The table lists 13 crystals that contain tungsten with their c-axis product of resistivity and mean free path, mean nearest-neighbour distance and c-axis Drude plasma energy. We calculate all values with r2SCAN in the unnamed plane-wave code.

| crystal | structure | c-axis product of resistivity and mean free path (×10⁻¹⁶ Ω m²) | mean nearest-neighbour distance (Å) | c-axis Drude plasma energy (eV) |
|---|---|---|---|---|
| Ta2WCN2 | P-6m2 | 204.1 | 2.19 | 0.7 |
| TiWSi | P3m1 | 45.9 | 2.55 | 2.3 |
| TiIrRuW | P4mm | 29.0 | 2.57 | 2.4 |
| WMoSi4 | P4/mmm | 48.4 | 2.59 | 2.8 |
| Ta3Ru2W | P4/mmm | 28.4 | 2.73 | 2.9 |
| HfWSi | I4mm | 22.5 | 2.69 | 3.7 |
| NbWSiC | P3m1 | 11.2 | 2.31 | 4.1 |
| Ti2CuW | P4/mmm | 10.6 | 2.70 | 4.3 |
| W2Ge3 | I4/mmm | 16.1 | 2.68 | 4.9 |
| Nb2W3 | R-3m | 11.1 | 2.76 | 6.0 |
| RhW | P4/mmm | 8.7 | 2.74 | 6.8 |
| TaW2 | CdI2 type | 9.0 | 2.77 | 7.2 |
| WMo2 | I4/mmm | 6.7 | 2.73 | 8.1 |

The table shows a trend. The mean nearest-neighbour distance is usually larger in crystals whose c-axis Drude plasma energy is higher. An exception is W2Ge3 against Ta3Ru2W. Its c-axis Drude plasma energy is higher (4.9 eV against 2.9 eV), yet its mean nearest-neighbour distance is smaller (2.68 Å against 2.73 Å).

Another exception comes from NbWSiC and WMoSi4. The c-axis Drude plasma energy of NbWSiC is 4.1 eV, and that of WMoSi4 is 2.8 eV. So NbWSiC has the higher c-axis Drude plasma energy. Still, its mean nearest-neighbour distance of 2.31 Å is smaller than the 2.59 Å of WMoSi4. Ta2WCN2 shows the smallest mean nearest-neighbour distance, 2.19 Å. TaW2 shows the largest, 2.77 Å.